**Crystals that contain molybdenum: calculated volume per atom and maximum zone-centre phonon frequency without LO shift**

Using MACE 0.3.16 with MACE-MPA-0, we calculated the volume per atom and maximum zone-centre phonon frequency without LO shift of 11 crystals that contain molybdenum, and the results are collected in the table.

```
crystal	structure	volume per atom (Å³)	max. phonon at Γ, no LO shift (cm⁻¹)
TiCuMo	half-Heusler	17.6	160.6
Hf2TiMoSi2	P2_1/m	16.7	351.8
Ta2Mo3	C2/m	16.7	219.1
NbW2Mo3	C2/m	16.2	251.5
Zr3Ti4MoSi8	Pmm2	15.9	368.1
TaNbMnMo3	R3m	15.9	225.6
NiMo2	P-3m1	14.5	152.3
Hf2Mo2CN	Cmmm	14.2	601.6
AlCuMo	Imma	13.6	428.7
HfMoC2	P4/mmm	11.4	586.8
Li2ZrMoO6	R3	11.3	854.6
```

At 17.6 Å³, the volume per atom of TiCuMo is the largest listed. Li2ZrMoO6 sits at the other end with 11.3 Å³. Across the table, volume per atom mostly falls as maximum zone-centre phonon frequency without LO shift increases, so a higher maximum zone-centre phonon frequency without LO shift tends to mean a smaller volume per atom. Hf2TiMoSi2 and NiMo2 run against this tendency: Hf2TiMoSi2 has the higher maximum zone-centre phonon frequency without LO shift of the two (351.8 cm⁻¹ against 152.3 cm⁻¹), yet its volume per atom is larger (16.7 Å³ against 14.5 Å³). Averaged over the 3 crystals that contain titanium, the volume per atom is 16.7 Å³. For the rest, it is 14.2 Å³.